Table of band gaps for crystals of space group P4/mmm that contain oxygen

For 10 crystals of space group P4/mmm that contain oxygen, the table gives the band gaps as calculated with PBEsol in GPAW. All structures used here had previously been relaxed with PBE. Only the mean atomic mass is taken directly from the formula.

```
crystal    mean atomic mass (u)  band gap (eV)
CsInSn2O6                    58            0.0
W2MoO9                       51            0.0
La2AlRuO6                    50            0.0
Sr2HfTaO6                    63            0.0
ScTaPb2O6                    74            2.0
LaTi2AgO6                    44            1.8
LaTaPb2O6                    83            0.0
ZrPbSeO2                     82            0.9
YTaPb2O6                     78            1.6
Ba2TaInO6                    67            0.7
```

In the series ScTaPb2O6 2.0 eV, YTaPb2O6 1.6 eV, LaTaPb2O6 0.0 eV, one element descends its group and the band gap declines steadily. The mean atomic mass does not follow the band gap in any clear way here.